**Elemental crystals compared by bulk modulus, elastic constant C11 and shear modulus**

Calculations with MACE-MPA-0 in MACE give the bulk modulus, elastic constant C11 and shear modulus of the 9 elemental crystals collected in the table.

```json
[
  {"crystal": "Sr", "structure": "fcc", "bulk modulus (GPa)": 14.15, "C11 (GPa)": 21, "shear modulus (GPa)": 7.8},
  {"crystal": "Sn", "structure": "Pm-3m", "bulk modulus (GPa)": 45.34, "C11 (GPa)": 110, "shear modulus (GPa)": 16.2},
  {"crystal": "Au", "structure": "fcc", "bulk modulus (GPa)": 135.15, "C11 (GPa)": 151, "shear modulus (GPa)": 19.5},
  {"crystal": "Ag", "structure": "fcc", "bulk modulus (GPa)": 82.45, "C11 (GPa)": 100, "shear modulus (GPa)": 26.2},
  {"crystal": "Ag", "structure": "hcp", "bulk modulus (GPa)": 79.80, "C11 (GPa)": 119, "shear modulus (GPa)": 27.5},
  {"crystal": "Cu", "structure": "fcc", "bulk modulus (GPa)": 130.80, "C11 (GPa)": 158, "shear modulus (GPa)": 45.8},
  {"crystal": "Si", "structure": "diamond", "bulk modulus (GPa)": 86.35, "C11 (GPa)": 127, "shear modulus (GPa)": 49.2},
  {"crystal": "Ni", "structure": "fcc", "bulk modulus (GPa)": 216.08, "C11 (GPa)": 290, "shear modulus (GPa)": 94.9},
  {"crystal": "Fe", "structure": "bcc", "bulk modulus (GPa)": 204.47, "C11 (GPa)": 292, "shear modulus (GPa)": 98.9}
]
```

As a rule, though not always, the crystals whose bulk modulus is higher are also those whose elastic constant C11 is higher. The tendency has exceptions. One is Au, which has a higher bulk modulus than Cu (135.15 GPa against 130.80 GPa) but an elastic constant C11 of 151 GPa, lower than the 158 GPa of Cu. The highest elastic constant C11 in the table belongs to Fe, at 292 GPa, and the lowest to Sr, at 21 GPa.